The table below lists the layer spacing, electron affinity, mean nearest-neighbour distance and energy above the bulk of 9 sheets that contain selenium, all calculated with LDA in VASP.

```
crystal      form  layer spacing (Å)  electron affinity (eV)  mean nearest-neighbour distance (Å)  energy above the bulk (J/m²)
GaSe     2 layers              7.838                     4.0                               2.4221                          0.15
MoSe2    3 layers              6.372                     4.3                               2.5066                          0.21
WSe2     3 layers              6.413                     4.1                               2.5151                          0.21
GaInSe2  2 layers              8.169                     4.5                               2.5313                          0.15
ZrSeS    4 layers              5.787                     5.6                               2.5760                          0.24
InSe     3 layers              8.250                     4.9                               2.6218                          0.15
HfSe2    4 layers              5.993                     5.4                               2.6366                          0.25
SnSe2    3 layers              5.880                     5.5                               2.7017                          0.21
In2TeSe  2 layers              8.696                     4.8                               2.7096                          0.17
```

- As a rule of thumb for this table, the mean nearest-neighbour distance is larger in crystals whose electron affinity is larger.
- The tendency does not hold everywhere. Compare ZrSeS and In2TeSe: the electron affinity is 5.6 eV for ZrSeS and 4.8 eV for In2TeSe, while the mean nearest-neighbour distance is 2.5760 Å for ZrSeS and 2.7096 Å for In2TeSe, so the mean nearest-neighbour distance of ZrSeS is smaller.
- ZrSeS has the largest electron affinity here, 5.6 eV, while GaSe has the smallest electron affinity, 4.0 eV.